### Calculated maximum atomic spin moment and maximum gap near the Fermi level for point defects in crystals that contain niobium

This brief collects calculated values of maximum atomic spin moment and maximum gap near the Fermi level for 8 point defects in crystals that contain niobium. All calculations were done with PBE in GPAW. The crystal structures had been relaxed with PBEsol before these calculations.

```
crystal      crystal structure                                                                     defect  max. spin moment of an atom (μB)  max. gap near the Fermi level (eV)
NbCu3S4                  P-43m                                               Nb vacancy, cell of 31 atoms                             0.095                               1.104
TaNbAl2N4O2                 P1                                                 Si-doped, cell of 30 atoms                             0.179                               0.621
LiNbF6                     R-3  Cu interstitial, −2% biaxial strain in the (0001) plane, cell of 33 atoms                             0.215                               1.264
YNbO4                     C2/c                                                                    6.25% N                             0.249                               2.340
ScNbPb2O6                 Amm2                                                                    16.7% N                             0.254                               1.782
Sc2TaNbO8                   P2                                                 Hf-doped, cell of 24 atoms                             0.309                               3.686
LaNbO4                    C2/c                                          Nb interstitial, cell of 25 atoms                             0.346                               2.425
Li2TaNbO6                   R3                                                 Re-doped, cell of 40 atoms                             1.254                               1.932
```

On the whole, the maximum atomic spin moment and the maximum gap near the Fermi level rise together: a larger maximum atomic spin moment mostly goes with a larger maximum gap near the Fermi level. Compare Re-doped Li2TaNbO6 with Hf-doped Sc2TaNbO8: the maximum atomic spin moment is 1.254 μB for Re-doped Li2TaNbO6 and 0.309 μB for Hf-doped Sc2TaNbO8, so Re-doped Li2TaNbO6 has the larger maximum atomic spin moment. Its maximum gap near the Fermi level, however, is smaller, 1.932 eV against 3.686 eV. Among these crystals, Hf-doped Sc2TaNbO8 has the largest maximum gap near the Fermi level (3.686 eV) and Si-doped TaNbAl2N4O2 the smallest (0.621 eV).